Calculated c-axis product of resistivity and mean free path and density for crystals that contain strontium

For 16 crystals that contain strontium I calculated the c-axis product of resistivity and mean free path and density with PBEsol, using VASP 6.6.1, and collected the results in the table below. Keep in mind that the mean atomic mass comes from the formula, not from the calculations.

```
crystal,mean atomic mass (u),c-axis product of resistivity and mean free path (×10⁻¹⁶ Ω m²),density (g/cm³)
Sr2N (R-3m),63,176.82,3.65
SrGa2Au3 (P6/mmm),136,9.83,11.23
SrZnSi (P6_3/mmc),60,115.83,4.32
SrPd2As2 (I4/mmm),90,11.06,7.69
SrCuAgGe2 (I-4m2),81,10.17,6.88
SrCo2Ge2 (I4/mmm),70,16.22,6.88
SrSi2 (I4_1/amd),48,35.12,3.60
SrHg (CsCl type),144,14.68,7.92
SrAl2Ga2 (P-3m1),56,19.12,3.97
SrFe2As2 (I4/mmm),70,19.22,6.67
SrGeSn (P-6m2),93,27.14,5.41
SrCuAuGe2 (I-4m2),99,10.46,8.39
SrCuO2 (P4/mmm),46,2114.79,5.84
SrCuPdGe2 (I-4m2),81,10.80,7.12
SrMg2Si2 (P-3m1),38,15.11,2.52
SrAlSi (P-6m2),48,24.84,3.27
```

If you sort by c-axis product of resistivity and mean free path, SrCuO2 comes out on top with 2114.79 ×10⁻¹⁶ Ω m² and SrGa2Au3 at the bottom with 9.83 ×10⁻¹⁶ Ω m². As a rough rule, crystals with a larger c-axis product of resistivity and mean free path here tend to have a lower density, though not in every case. For SrCuO2 and SrMg2Si2, the c-axis product of resistivity and mean free path is 2114.79 ×10⁻¹⁶ Ω m² and 15.11 ×10⁻¹⁶ Ω m², and the density is 5.84 g/cm³ and 2.52 g/cm³. Here the crystal with the larger c-axis product of resistivity and mean free path has the higher density, against the tendency. Averaged over the 4 crystals that contain copper, the c-axis product of resistivity and mean free path comes to 536.55 ×10⁻¹⁶ Ω m², compared with 40.42 ×10⁻¹⁶ Ω m² for the remaining ones.